For 9 crystals that contain hafnium, the volume per atom and density were calculated at the PBE level using CP2K. The results are collected in the following table. The mean atomic mass column is derived from the formula of each crystal, not calculated.

| crystal | structure | volume per atom (Å³) | mean atomic mass (u) | density (g/cm³) |
|---|---|---|---|---|
| HfN | zinc blende | 14.633 | 96.2 | 10.9 |
| HfTaC2 | P2/m | 11.631 | 95.9 | 13.7 |
| HfCo2WSi2 | Pmc2_1 | 13.402 | 89.4 | 11.1 |
| HfTiCu2Ge2 | I4mm | 15.723 | 83.1 | 8.8 |
| Hf2Ti3W3Si8 | Pmm2 | 15.666 | 79.8 | 8.5 |
| Zr2Hf3C5 | R-3m | 12.588 | 77.8 | 10.3 |
| Hf5SiN8 | R-3m | 12.453 | 73.8 | 9.8 |
| HfTi2NbSi4 | Pmmm | 15.816 | 59.9 | 6.3 |
| ZrHfTi2O8 | Pm | 18.999 | 41.1 | 3.6 |

Crystals with a larger volume per atom tend to have a lower density. An exception: HfN has a larger volume per atom than Hf5SiN8 (14.633 Å³ and 12.453 Å³), but the density of HfN, 10.9 g/cm³, is higher than that of Hf5SiN8, 9.8 g/cm³. Density equals the mean atomic mass divided by the volume per atom. For HfN the mean atomic mass is 96.2 u, for Hf5SiN8 it is 73.8 u. The heavier atoms of HfN more than offset its larger volume per atom, which makes HfN the denser crystal. Of all entries, ZrHfTi2O8 has the largest volume per atom (18.999 Å³) and HfTaC2 the smallest (11.631 Å³). The mean volume per atom is 16.551 Å³ over the 4 crystals that contain titanium and 12.941 Å³ over the rest.